The values in the table come from PBE calculations in GPAW and give the density of states near the Fermi level, work function and net spin moment per atom of 12 films that contain iron.

```
crystal         crystal structure    film  DOS within 0.2 eV of the Fermi level (states/eV per atom)  work function (eV)  net moment per atom (μB)
CeFeSi(100)                P4/nmm   6.1 Å                                                       1.41               3.176                      0.01
Fe2Ni(10-10)                P-3m1   3.5 Å                                                       1.20               4.117                      2.22
MnFeGe4(100)                 I422   5.9 Å                                                       0.63               4.249                      0.62
FeNi(100)                  P4/nmm   6.2 Å                                                       1.09               4.271                      1.73
FeCoPd(100)                  I4mm   4.3 Å                                                       0.93               4.284                      1.76
AlFe(110)               CsCl type   8.2 Å                                                       0.94               4.567                      0.74
Fe3Ni2(0001)                 R-3m   4.1 Å                                                       1.18               4.667                      2.00
MnFeSe2(11-20)              P-3m1   5.7 Å                                                       0.87               4.683                      1.59
FeRh(110)               CsCl type  12.8 Å                                                       0.90               4.756                      2.12
Fe2CoNi(110)               P4/mmm   6.2 Å                                                       0.92               4.793                      2.05
Fe3C2(110)                 I4/mmm   6.0 Å                                                       0.70               4.929                      0.76
MnFeB8(110)                  P2/m   5.0 Å                                                       0.21               5.064                      0.06
```

The table shows a general tendency for the density of states near the Fermi level to decrease as the work function increases, although not in every case. Compared with MnFeGe4(100), Fe3Ni2(0001) has a larger work function, 4.667 eV against 4.249 eV, but a density of states near the Fermi level that is higher, 1.18 states/eV per atom against 0.63 states/eV per atom. MnFeB8(110) has the largest work function in the table, 5.064 eV, and CeFeSi(100) has the smallest, 3.176 eV.